Net spin moment per atom and formation energy in a set of crystals that contain vanadium

For 10 crystals that contain vanadium, the net spin moment per atom and formation energy were obtained from PBE+U calculations carried out with VASP 6.6.1, and the results are collected in the following table. The mean atomic mass is obtained from the formula, not from the computational results.

```
crystal,structure,net moment per atom (μB),formation energy (eV/atom),mean atomic mass (u)
VMnF5,C2/c,1.00,-3.12,28.70
NaVFeO4,Cmcm,0.00,-2.15,27.68
CaVSi2O7,Cmcm,0.09,-3.10,23.56
Ba3V2FeO9,P6_3/mmc,0.27,-2.76,47.58
Cs4V2O7,P6_3/mmc,0.00,-2.37,57.35
MgV2F8,I4/mmm,0.36,-3.25,25.29
V2CdHgO7,Ima2,0.00,-1.87,47.90
NaTiVO4,Pnma,0.29,-2.86,26.54
KV2BiO7,Pmc2_1,0.00,-2.20,42.00
Ca4VO6,R-3c,0.00,-3.12,27.93
```

A larger net spin moment per atom is usually accompanied by a lower formation energy in this table. Not every pair follows the trend. Ba3V2FeO9, whose net spin moment per atom is larger than that of Ca4VO6 (0.27 μB versus 0.00 μB), has a formation energy of -2.76 eV/atom, which is higher than the -3.12 eV/atom found for Ca4VO6. Whether each of these crystals can actually be made is not settled by such calculations, and some are known only on paper.